## A table of electron affinity, ionisation energy and minimum direct gap for films that contain selenium

The electron affinity, ionisation energy and minimum direct gap shown below were not measured but calculated, with rSCAN in VASP 6.6.1, for 10 films that contain selenium. The structures used here were not relaxed with the same method but had been relaxed beforehand with r2SCAN.

```
crystal            crystal structure    film  electron affinity (eV)  ionisation energy (eV)  minimum direct gap (eV)
KHgSe(001)                      C2/m   7.2 Å                    2.39                     3.5                    1.363
Mg3Se2S(11-20)                  P3m1   8.3 Å                    3.12                     6.5                    3.453
MgSe(110)                zinc blende   8.4 Å                    3.22                     6.6                    3.406
BeSe(110)                zinc blende  14.6 Å                    3.41                     6.3                    3.345
Zn3TeSeS(100)                   Imm2   8.1 Å                    3.62                     5.6                    1.976
Mg5Te3Se2(100)                  C2/m   4.6 Å                    3.70                     5.6                    2.158
Sc2Ge2Te4Se(010)                  Cm  11.5 Å                    3.84                     5.2                    1.425
ZnCu2GeSe2S2(110)             Pmn2_1  10.0 Å                    3.85                     5.1                    1.262
BeCd4Te3Se2(010)                  Cm   8.7 Å                    3.86                     5.8                    1.972
CdPbSe2(10-10)                P6_3mc  11.0 Å                    3.93                     5.6                    1.688
```

If we sort the table by minimum direct gap, Mg3Se2S(11-20) comes out on top with 3.453 eV, and ZnCu2GeSe2S2(110) sits at the bottom with 1.262 eV. As a rule of thumb for this table, a larger minimum direct gap mostly comes with a higher ionisation energy, even if not every pair of crystals follows it. The comparison of Mg5Te3Se2(100) with BeCd4Te3Se2(010) goes against the trend. Although Mg5Te3Se2(100) has the larger minimum direct gap of the two, 2.158 eV rather than 1.972 eV, its ionisation energy is lower: 5.6 eV against 5.8 eV. If we separate the crystals that contain magnesium from the others, we find a mean minimum direct gap of 3.006 eV for these 3 and 1.862 eV for the remaining ones.